Listed below are ionisation energy, electron affinity and band gap for 14 films that contain carbon. None of the values is measured, since all come from LDA calculations in VASP. The atomic positions and cell shapes had been optimised with PBE in advance.

| crystal | crystal structure | film | ionisation energy (eV) | electron affinity (eV) | band gap (eV) |
|---|---|---|---|---|---|
| TiSi3C4(11-20) | P3m1 | 7.8 Å | 4.963 | 4.2 | 0.746 |
| KCaCO3F(11-20) | P-6m2 | 7.7 Å | 6.011 | 2.2 | 3.771 |
| SiC(110) | zinc blende | 9.3 Å, H-capped | 5.236 | 3.3 | 1.957 |
| CO2(100) | P4_12_12 | 4.1 Å | 8.363 | 3.7 | 4.656 |
| LiBC(11-20) | P6_3/mmc | 4.1 Å | 4.048 | 3.8 | 0.213 |
| Si3GeC2(100) | C2 | 10.2 Å | 5.046 | 4.8 | 0.207 |
| KYC4(010) | C2/m | 3.9 Å | 6.157 | 3.2 | 2.974 |
| GePb3C2(11-20) | P3m1 | 6.0 Å | 3.996 | 3.8 | 0.185 |
| Si2GeC(100) | Pmn2_1 | 3.4 Å | 5.084 | 4.3 | 0.781 |
| In2CS(11-20) | R3m | 11.5 Å | 5.047 | 4.8 | 0.261 |
| Si3Ge5C2(010) | Cm | 7.3 Å | 5.035 | 4.7 | 0.310 |
| Al2CS(11-20) | P3m1 | 5.2 Å | 4.775 | 4.0 | 0.764 |
| HfSiC2(11-20) | R3m | 8.3 Å | 4.070 | 3.4 | 0.691 |
| Na4ZrCO6(100) | C2 | 14.0 Å | 4.750 | 1.8 | 2.926 |

Across the table, the band gap is largest for CO2(100) and smallest for GePb3C2(11-20). The two values are 4.656 eV and 0.185 eV. Where the ionisation energy is higher, the band gap is usually larger as well. A counterexample is found in In2CS(11-20) and Na4ZrCO6(100). With 5.047 eV against 4.750 eV, In2CS(11-20) has the higher ionisation energy. With 0.261 eV against 2.926 eV, its band gap is still smaller than that of Na4ZrCO6(100). The 3 crystals that contain oxygen have a mean band gap of 3.784 eV. The remaining crystals average 0.826 eV. Al2CS(11-20) and Na4ZrCO6(100) have nearly the same ionisation energy, 4.775 eV and 4.750 eV. Their band gaps differ clearly, at 0.764 eV and 2.926 eV.